Crystals of four elements compared by bulk modulus, mean nearest-neighbour distance, Poisson's ratio and Debye temperature

Using the unnamed code at the r2SCAN level, we have calculated the bulk modulus, mean nearest-neighbour distance, Poisson's ratio and Debye temperature of 9 crystals of four elements, and the table below sets them side by side.

```json
[
  {"crystal": "V2WCN2", "structure": "P3m1", "bulk modulus (GPa)": 357.9, "mean nearest-neighbour distance (Å)": 2.097, "Poisson's ratio": 0.2020, "elastic Debye temperature (K)": 818},
  {"crystal": "Sc2AlGaN4", "structure": "Cm", "bulk modulus (GPa)": 218.2, "mean nearest-neighbour distance (Å)": 2.107, "Poisson's ratio": 0.2346, "elastic Debye temperature (K)": 812},
  {"crystal": "TiTaNb2C4", "structure": "I-4m2", "bulk modulus (GPa)": 308.8, "mean nearest-neighbour distance (Å)": 2.198, "Poisson's ratio": 0.2071, "elastic Debye temperature (K)": 750},
  {"crystal": "WMoSiGe3", "structure": "Amm2", "bulk modulus (GPa)": 193.0, "mean nearest-neighbour distance (Å)": 2.639, "Poisson's ratio": 0.1668, "elastic Debye temperature (K)": 546},
  {"crystal": "ZnFe2Co4Si", "structure": "P4/mmm", "bulk modulus (GPa)": 210.8, "mean nearest-neighbour distance (Å)": 2.414, "Poisson's ratio": 0.2770, "elastic Debye temperature (K)": 543},
  {"crystal": "AlFeAu2O4", "structure": "R-3m", "bulk modulus (GPa)": 177.0, "mean nearest-neighbour distance (Å)": 2.001, "Poisson's ratio": 0.3425, "elastic Debye temperature (K)": 375},
  {"crystal": "Ga6Sb3As2P", "structure": "P3m1", "bulk modulus (GPa)": 61.2, "mean nearest-neighbour distance (Å)": 2.501, "Poisson's ratio": 0.2385, "elastic Debye temperature (K)": 305},
  {"crystal": "Th2BrN2Cl", "structure": "P4mm", "bulk modulus (GPa)": 63.9, "mean nearest-neighbour distance (Å)": 2.661, "Poisson's ratio": 0.2453, "elastic Debye temperature (K)": 264},
  {"crystal": "MgZnCdTe3", "structure": "P3m1", "bulk modulus (GPa)": 41.5, "mean nearest-neighbour distance (Å)": 2.734, "Poisson's ratio": 0.3273, "elastic Debye temperature (K)": 189}
]
```

The table suggests that the mean nearest-neighbour distance generally runs against the Debye temperature: crystals whose Debye temperature is higher mostly have a mean nearest-neighbour distance that is smaller. TiTaNb2C4 is one case that doesn't fit. Its Debye temperature of 750 K is higher than the 375 K of AlFeAu2O4. Its mean nearest-neighbour distance of 2.198 Å is larger than the 2.001 Å of AlFeAu2O4. Of the crystals in the table, MgZnCdTe3 has the largest mean nearest-neighbour distance, 2.734 Å, and AlFeAu2O4 the smallest, 2.001 Å.

Whether all of these crystals can be made is not something calculations of this kind reveal, and some exist only on paper.